This table collects 9 point defects in crystals that contain ruthenium. Their distance to the site's neighbours and change in volume per atom were calculated with VASP at the PBEsol level.

| crystal | crystal structure | defect | mean distance to neighbours (Å) | change in volume (%) |
|---|---|---|---|---|
| Ru2BiAsO6 | R3 | Mg-doped, cell of 40 atoms | 2.158 | −0.72 |
| Al5Ni2Ru3 | P2/m | 16.7% Mn | 2.718 | −0.36 |
| ZrRuP | Pnma | S-doped, cell of 24 atoms | 2.591 | −0.31 |
| SrRuO3 | I4/mcm | 16.7% N | 1.789 | −0.04 |
| LaCeRu4 | F-43m | Y-doped, cell of 24 atoms | 3.145 | 0.03 |
| PtRu3O8 | Cmmm | 12.5% N | 1.907 | 0.26 |
| RuS2 | Pa-3 | Se-doped, cell of 24 atoms | 2.366 | 1.25 |
| Nb2Co3Ru3 | P-4m2 | 16.7% Au | 2.680 | 1.36 |
| LaRu2Si2 | I4/mmm | 25% Sb | 2.563 | 5.67 |

Knowing the change in volume per atom of a crystal here tells you little about its distance to the site's neighbours.